## The density, formation energy and mean nearest-neighbour distance of crystals of two elements

Using PET-MAD-S 1.6 calculations run in UPET 0.3.1, the density, formation energy and mean nearest-neighbour distance were determined for 17 crystals of two elements. The results are shown below. Of the quantities in the table, the mean atomic mass is the one that follows from the formula rather than from a calculation.

```
crystal             density (g/cm³)  formation energy (eV/atom)  mean atomic mass (u)  mean nearest-neighbour distance (Å)
MgIn3 (Cu3Au type)            6.360                     -0.0721                 92.19                                 3.24
WPb2 (P6_222)                14.935                      1.1003                199.41                                 3.00
InAu3 (Cu3Au type)           15.783                     -0.1002                176.43                                 2.97
InAu3 (Pmmn)                 15.701                     -0.1289                176.43                                 2.95
InAs (rock salt)              6.855                     -0.1414                 94.87                                 2.84
PtBi (NiAs type)             14.545                     -0.2779                202.03                                 2.83
Ta3W (Cmmm)                  17.253                     -0.0305                181.67                                 2.78
NbW7 (P2/m)                  17.694                     -0.0215                172.47                                 2.74
WMo2 (I4/mmm)                13.099                     -0.0070                125.25                                 2.74
ReGe2 (I4/mmm)               12.379                      0.2865                110.49                                 2.68
GaRh (CsCl type)             10.648                     -0.7445                 86.32                                 2.60
Cu3Pt2 (R-3m)                14.485                     -0.0466                116.16                                 2.56
CuCl (rock salt)              5.046                     -0.4126                 49.50                                 2.53
PdSi (Pnma)                   7.580                     -0.5063                 67.25                                 2.44
Ta2S5 (C2/m)                  4.120                     -0.8237                 74.60                                 2.29
Ge3C (Cm)                     5.641                      0.5050                 57.48                                 2.11
Ir2B3 (C2/m)                 13.681                     -0.0781                 83.37                                 2.02
```

Of the crystals listed, MgIn3 has the largest mean nearest-neighbour distance (3.24 Å), while the smallest mean nearest-neighbour distance belongs to Ir2B3 (2.02 Å). The mean atomic mass and the mean nearest-neighbour distance broadly rise together. Where the mean atomic mass is higher, the mean nearest-neighbour distance is usually larger too. Comparing Ta3W with MgIn3 shows a departure from the tendency: Ta3W has the higher mean atomic mass (181.67 u versus 92.19 u) but the smaller mean nearest-neighbour distance (2.78 Å versus 3.24 Å).